# Substitution energy, change in volume per atom, maximum gap near the Fermi level and distance to the site's neighbours for a set of point defects in crystals that contain indium

For 6 point defects in crystals that contain indium, the substitution energy, change in volume per atom, maximum gap near the Fermi level and distance to the site's neighbours were calculated with CP2K 2026.2 at the LDA level and are given in the table.

| crystal | crystal structure | defect | substitution energy (eV) | change in volume (%) | max. gap near the Fermi level (eV) | mean distance to neighbours (Å) |
|---|---|---|---|---|---|---|
| Al3InO6 | R3 | Ge-doped, cell of 40 atoms | 5.9 | 1.5 | 3.3 | 1.90 |
| Al2GaInP4 | P-42m | Sn-doped, cell of 32 atoms | 1.2 | -0.2 | 1.4 | 2.49 |
| AlInP2 | R3m | Hg-doped, cell of 28 atoms | 1.4 | -0.5 | 1.1 | 2.49 |
| Al5InSb6 | Pm | Sn-doped, cell of 24 atoms | 1.1 | 0.0 | 0.9 | 2.62 |
| AlGaInP3 | P3m1 | Hg-doped, cell of 36 atoms | 2.1 | 0.8 | 0.8 | 2.50 |
| InN | wurtzite | Se-doped, cell of 48 atoms | 3.8 | 0.2 | 0.3 | 2.09 |

The substitution energy and the distance to the site's neighbours tend to change in opposite directions: crystals with a higher substitution energy mostly have a smaller distance to the site's neighbours. One exception is Hg-doped AlGaInP3. Its substitution energy is higher than that of Sn-doped Al2GaInP4 (2.1 eV against 1.2 eV), but its distance to the site's neighbours, 2.50 Å, is larger than that of Sn-doped Al2GaInP4, 2.49 Å. For the 3 crystals that contain phosphorus, the mean distance to the site's neighbours is 2.49 Å. The rest have a mean of 2.20 Å. Of all crystals in the table, Sn-doped Al5InSb6 has the largest distance to the site's neighbours, at 2.62 Å. Ge-doped Al3InO6 has the smallest, at 1.90 Å. The defect energies refer to neutral defects, with atoms exchanged with the pure elements.